### Survey of defect formation energy and outward shift of the neighbours across point defects in crystals that contain selenium

Listed below are the defect formation energy and outward shift of the neighbours of 11 point defects in crystals that contain selenium, as obtained from calculations at the MACE-MPA-0 level with MACE.

```
crystal        crystal structure                                                              defect  defect formation energy (eV)  mean outward shift of neighbours (Å)
ZrHf3Si4Se2S2               I4mm           Hf vacancy (next to 4 S, 1 Se and 4 Si), cell of 47 atoms                           3.8                                   0.0
Zn2CdSeS2                   P3m1                 S vacancy (next to 1 Cd and 3 Zn), cell of 23 atoms                           3.2                                  −0.2
MoSeS                          –                                  S vacancy, sheet, cell of 35 atoms                           2.8                                   0.0
ZnCd5Se2S4                    Cm                          Cd vacancy (site 2 of 5), cell of 23 atoms                           2.7                                  −0.2
Cd5SeS4                      R3m                          Cd vacancy (site 5 of 5), cell of 29 atoms                           2.6                                  −0.2
GaSe                           –                                 Se vacancy, sheet, cell of 31 atoms                           2.3                                  −0.2
Ga6TeSe5                       –   Ga vacancy (next to 1 Ga, 2 Se and 1 Te), sheet, cell of 35 atoms                           1.8                                  −0.3
Sb4Te3Se3                      –                   Sb vacancy (site 1 of 4), sheet, cell of 19 atoms                           1.4                                  −0.5
BiSb3Te4Se2                    –  Sb-on-Se antisite (next to 1 Bi and 5 Sb), sheet, cell of 20 atoms                           1.2                                   0.0
MoTeSe                         –                          Te-on-Se antisite, sheet, cell of 36 atoms                           0.4                                   0.1
In2SeS                         –                           S-on-Se antisite, sheet, cell of 36 atoms                          −0.1                                   0.0
```

Within this set, the outward shift of the neighbours offers no reliable guide to the defect formation energy. The 4 crystals that contain tellurium have a mean defect formation energy of 1.2 eV, compared with 2.5 eV for the remaining ones. The highest defect formation energy in the table belongs to the Hf vacancy in ZrHf3Si4Se2S2, with 3.8 eV. At the other end of the range lies the S-on-Se antisite in In2SeS, with −0.1 eV.

Only neutral defects are considered, and the energies refer to exchange of atoms with the pure elements.